## The change in volume per atom, substitution energy and distance to the site's neighbours of hafnium-doped crystals

The values in the table were not taken from experiment but calculated with SevenNet-0 in SevenNet: they gave the change in volume per atom, substitution energy and distance to the site's neighbours of 7 hafnium-doped crystals.

| crystal | crystal structure | defect | change in volume (%) | substitution energy (eV) | mean distance to neighbours (Å) |
|---|---|---|---|---|---|
| Na5Li3 | Im-3m | Hf-doped, cell of 32 atoms | −3.19 | 3.080 | 3.3442 |
| ZrSnTe | P4/nmm | Hf-doped, cell of 24 atoms | −0.26 | 0.374 | 3.0765 |
| ZrN | I4/mmm | Hf-doped, +3% biaxial strain in the (001) plane, cell of 32 atoms | −0.17 | −0.161 | 2.2878 |
| Ta3Ru5B2 | P4/mbm | Hf-doped, cell of 40 atoms | 0.32 | −0.464 | 2.6902 |
| LiGa3 | Cu3Au type | Hf-doped, cell of 32 atoms | 0.10 | −0.644 | 2.8792 |
| TiSiO4 | C2 | Hf-doped, cell of 36 atoms | 1.16 | −0.679 | 1.9425 |
| TaNbN2 | P-6m2 | Hf-doped, cell of 32 atoms | 0.52 | −0.957 | 2.2511 |

Crystals with a larger change in volume per atom mostly had a lower substitution energy, though the tendency was not strict. For Hf-doped Ta3Ru5B2 compared with Hf-doped LiGa3, the tendency was reversed. The change in volume per atom was 0.32 % against 0.10 %, while the substitution energy was −0.464 eV against −0.644 eV, so Hf-doped Ta3Ru5B2 had the larger change in volume per atom and still the higher substitution energy. At one end of the range stood Hf-doped TiSiO4, with a change in volume per atom of 1.16 %, the largest change in volume per atom in the table. At the other end stood Hf-doped Na5Li3, with −3.19 %.